## The density of states near the Fermi level and defect formation energy of point defects in crystals that contain hafnium

This section turns to 7 point defects in crystals that contain hafnium, whose density of states near the Fermi level and defect formation energy were computed with PBEsol as implemented in GPAW and are listed in the table that follows.

| crystal | crystal structure | defect | DOS within 0.4 eV of the Fermi level (states/eV per atom) | defect formation energy (eV) |
|---|---|---|---|---|
| HfH2 | I4/mmm | H vacancy, cell of 47 atoms | 0.20 | 0.8 |
| ZrHf5C6 | C2/m | C vacancy (next to 4 Hf and 2 Zr), cell of 23 atoms | 0.21 | 1.5 |
| Hf3MoC4 | R-3m | C vacancy (next to 6 Hf), cell of 31 atoms | 0.26 | 1.4 |
| Zr3HfN4 | Pm-3m | Zr vacancy, cell of 31 atoms | 0.31 | 3.5 |
| ZrHfNb2O8 | Pmm2 | O vacancy (site 4 of 6), cell of 23 atoms | 0.33 | 4.5 |
| HfSi | Pnma | Si interstitial, cell of 33 atoms | 0.34 | 4.3 |
| Hf2Al3Cu | Cm | Al vacancy (next to 2 Al and 1 Cu), cell of 35 atoms | 0.46 | 2.4 |

Looking across the table, the density of states near the Fermi level is mostly higher where the defect formation energy is higher, even if this does not hold for every pair of crystals. The comparison between the O vacancy in ZrHfNb2O8 and the Al vacancy in Hf2Al3Cu does not fit this picture. The defect formation energy of the O vacancy in ZrHfNb2O8 is 4.5 eV, higher than the 2.4 eV of the Al vacancy in Hf2Al3Cu, but the density of states near the Fermi level of the O vacancy in ZrHfNb2O8 is lower, at 0.33 states/eV per atom compared with 0.46 states/eV per atom. Within this set, the O vacancy in ZrHfNb2O8 has the highest defect formation energy, at 4.5 eV, whereas the H vacancy in HfH2 has the lowest defect formation energy, at 0.8 eV. The defect energies are those of neutral defects, with atoms exchanged with the pure elements.